Table of maximum atomic spin moment and volume per atom for crystals of space group P4mm

The table contains 8 crystals of space group P4mm. For each crystal it shows the maximum atomic spin moment and volume per atom, calculated with PBE in VASP.

| crystal | max. spin moment of an atom (μB) | volume per atom (Å³) |
|---|---|---|
| La2Al6NiPd | 0.00 | 20.0 |
| La3Co4Pt2Ge6 | 0.55 | 18.1 |
| Hf2NbVGa12 | 1.24 | 16.5 |
| Ti4Al11Ni | 0.30 | 15.5 |
| Fe2Co3Ag3 | 2.93 | 13.9 |
| CoNiPdPt | 1.95 | 13.4 |
| CoCu2Pt | 1.75 | 12.8 |
| Fe4AsP | 2.17 | 12.1 |

Among these crystals, the volume per atom ranges from 12.1 Å³ for Fe4AsP to 20.0 Å³ for La2Al6NiPd. The volume per atom and the maximum atomic spin moment tend to move in opposite directions: a larger volume per atom usually goes with a smaller maximum atomic spin moment. Fe2Co3Ag3 and CoCu2Pt do not follow this tendency. Fe2Co3Ag3 has the larger volume per atom (13.9 Å³ against 12.8 Å³), but its maximum atomic spin moment is larger (2.93 μB against 1.75 μB).